Entries: 8 films that contain zirconium. Columns: mean nearest-neighbour distance and surface energy, as calculated with PET-OMat-S in UPET 0.3.1.

```
crystal          crystal structure    film  mean nearest-neighbour distance (Å)  surface energy (J/m²)
MgZr2TiBi2(100)               Immm   8.3 Å                               2.9693                   0.89
Zr2Cu(110)                    C2/m  12.0 Å                               2.6713                   1.62
ZrTiNiSi3(010)                Amm2   5.6 Å                               2.5122                   1.75
ZrC(001)                 rock salt  18.8 Å                               2.3187                   1.56
ZrHfN2(001)                   Pmmn  11.0 Å                               2.2454                   1.47
Zr2TiC3(001)                  Immm  14.6 Å                               2.2197                   2.84
ZrNbN2(11-20)                P-6m2   9.1 Å                               2.1639                   2.11
ZrHfTi2N2(100)                Cmmm  10.4 Å                               2.1291                   1.88
```

The surface energy ranges from 0.89 J/m² for MgZr2TiBi2(100) to 2.84 J/m² for Zr2TiC3(001). In most cases a larger mean nearest-neighbour distance comes with a lower surface energy. The comparison between Zr2Cu(110) and ZrHfN2(001) breaks the pattern. The mean nearest-neighbour distance is 2.6713 Å for Zr2Cu(110) and 2.2454 Å for ZrHfN2(001), but the surface energy of Zr2Cu(110), 1.62 J/m², is higher than the 1.47 J/m² found for ZrHfN2(001). ZrHfTi2N2(100) and Zr2TiC3(001) give one more exception. Although the mean nearest-neighbour distance of Zr2TiC3(001) is larger (2.2197 Å compared with 2.1291 Å), the surface energy of Zr2TiC3(001) is higher: 2.84 J/m² compared with 1.88 J/m² for ZrHfTi2N2(100). ZrHfN2(001) (mean nearest-neighbour distance 2.2454 Å, surface energy 1.47 J/m²) and Zr2TiC3(001) (mean nearest-neighbour distance 2.2197 Å, surface energy 2.84 J/m²) match in mean nearest-neighbour distance but not in surface energy.